Computed density and volume per atom of crystals of space group P2/m

The following table covers 12 crystals of space group P2/m and gives their density and volume per atom as calculated with PBEsol in the unnamed plane-wave code.

```
crystal	density (g/cm³)	volume per atom (Å³)
SrEuMg4Sb4	4.7	29.01
TaNb3Se8	7.1	21.29
TaNb3S8	5.2	18.96
ZrNbMo2	9.2	17.05
VCuCl2F	4.0	16.78
Pt8Si3Ge	15.3	15.57
Th3B2C3	10.1	15.43
Ti8Si5Ge3	5.2	14.72
TaNb3O8	7.0	11.67
Sc4AlGa2InN8	5.6	10.69
AlCo3Ni4	8.5	10.66
Si2GeSnO8	5.6	9.26
```

The table shows no clear relation between the density and the volume per atom. Density equals the mean atomic mass divided by the volume per atom. With the mass in u and the volume in Å³, multiplying the quotient by 1.6605 gives the density in g/cm³. Pt8Si3Ge has the highest density in the table, at 15.3 g/cm³, and VCuCl2F the lowest, at 4.0 g/cm³.